Calculated work function, density of states near the Fermi level and maximum atomic spin moment of films that contain cobalt

For 13 films that contain cobalt I ran RPBE calculations in SIESTA 5.4.2. The table shows the resulting work function, density of states near the Fermi level and maximum atomic spin moment. Before these calculations, the geometries had already been relaxed with PBEsol.

| crystal | crystal structure | film | work function (eV) | DOS within 0.2 eV of the Fermi level (states/eV per atom) | max. spin moment of an atom (μB) |
|---|---|---|---|---|---|
| CoCu5(001) | P2/m | 6.2 Å | 4.67 | 0.84 | 1.456 |
| CoNiCu(11-20) | P3m1 | 3.7 Å | 3.98 | 1.23 | 1.935 |
| Mn2Fe2Co(100) | C2/m | 5.7 Å | 3.56 | 1.23 | 3.422 |
| Al2Co3Ag(001) | – | 12 Å, Ag at the surface | 4.06 | 0.91 | 1.403 |
| Co4Rh(110) | I4/m | 11.9 Å | 3.76 | 1.20 | 2.055 |
| AlCo(001) | – | 12 Å, Al at the surface | 4.13 | 0.86 | 0.683 |
| CoIr(001) | C2/m | 4.3 Å | 4.71 | 1.34 | 1.759 |
| GaFeCo2(110) | – | 8 Å, Ga at the surface | 4.36 | 0.54 | 2.735 |
| AlFe2Co(110) | – | 8 Å, Co at the surface | 4.44 | 1.30 | 2.623 |
| CoNiPd(11-20) | P3m1 | 5.2 Å | 4.15 | 1.16 | 2.032 |
| FeCo(010) | Cmmm | 4.0 Å | 4.51 | 0.80 | 2.863 |
| CoIrRu(0001) | – | 13 Å, Co at the surface | 4.44 | 1.26 | 1.804 |
| AlFeCo2(110) | – | 8 Å, Al at the surface | 4.44 | 0.58 | 2.707 |

For these entries the maximum atomic spin moment and the density of states near the Fermi level look unrelated, at least without a clear trend one way or the other.